# Crystals of four elements compared by net spin moment per atom and Fermi velocity

This table gives the net spin moment per atom and Fermi velocity of 11 crystals of four elements. The figures were calculated, using PBE within VASP 6.6.1.

```
crystal          net moment per atom (μB)  mean Fermi velocity (×10⁵ m/s)
MnGaNiAg (P4mm)                       0.8                           3.614
SrFeSO (Pmmm)                         0.8                           3.159
EuSnPN (P3m1)                         1.6                           1.562
CaNiSO (Pmmm)                         0.2                           3.547
MnFeCoNi (P4mm)                       2.2                           2.435
MnFeCoPd (P4mm)                       2.1                           2.215
ZnFeNiAu (Pmm2)                       0.8                           2.672
CrMoCN (R3m)                          0.3                           3.426
AlFeAsN (P3m1)                        0.9                           3.000
VPbSbN (P3m1)                         0.3                           5.954
EuSnSbN (P3m1)                        1.7                           3.325
```

The Fermi velocity ranges from 1.562 ×10⁵ m/s for EuSnPN up to 5.954 ×10⁵ m/s for VPbSbN. There is a tendency, rather than a strict rule, for a higher Fermi velocity to accompany a smaller net spin moment per atom. Compare EuSnSbN with ZnFeNiAu. The Fermi velocity is 3.325 ×10⁵ m/s for EuSnSbN and 2.672 ×10⁵ m/s for ZnFeNiAu, so EuSnSbN has the higher Fermi velocity, but its net spin moment per atom is larger: 1.7 μB against 0.8 μB.